## Minimum optical phonon frequency, mean nearest-neighbour distance, maximum zone-centre phonon frequency without LO shift and density across crystals of space group R-3m

Here we have 11 crystals of space group R-3m, and the table gives their minimum optical phonon frequency, mean nearest-neighbour distance, maximum zone-centre phonon frequency without LO shift and density as we calculate them with MACE-MPA-0 in MACE.

| crystal | min. optical phonon at Γ (cm⁻¹) | mean nearest-neighbour distance (Å) | max. phonon at Γ, no LO shift (cm⁻¹) | density (g/cm³) |
|---|---|---|---|---|
| MgZrN2 | 127 | 2.25 | 581.68 | 5.107 |
| NaYSe2 | 115 | 2.93 | 212.55 | 4.263 |
| CaHfAs2 | 115 | 2.79 | 207.13 | 6.678 |
| Ga3AlN4 | 94 | 2.10 | 674.58 | 6.470 |
| Lu2BiP | 88 | 2.85 | 260.22 | 9.826 |
| Hf2V3N5 | 81 | 2.12 | 514.05 | 9.699 |
| VSnO2 | 57 | 2.13 | 420.99 | 5.931 |
| Al3Cu4 | 53 | 2.59 | 288.59 | 5.776 |
| Mg6CdS7 | 51 | 2.62 | 387.84 | 3.144 |
| NaLi7O4 | -80 | 1.87 | 792.50 | 1.365 |
| GeB4 | -105 | 1.86 | 775.87 | 4.022 |

- Maximum zone-centre phonon frequency without LO shift and mean nearest-neighbour distance tend to pull in opposite directions here: a higher maximum zone-centre phonon frequency without LO shift usually comes with a smaller mean nearest-neighbour distance.
- One exception shows up with MgZrN2 and Hf2V3N5: MgZrN2 has the higher maximum zone-centre phonon frequency without LO shift (581.68 cm⁻¹ against 514.05 cm⁻¹), and still its mean nearest-neighbour distance is larger, 2.25 Å against 2.12 Å.
- Of all these crystals, GeB4 shows the smallest mean nearest-neighbour distance at 1.86 Å, while NaYSe2 reaches 2.93 Å, the largest mean nearest-neighbour distance here.

When a phonon frequency in the table shows up negative, read it as imaginary. An imaginary frequency means the crystal does not stay stable in this form.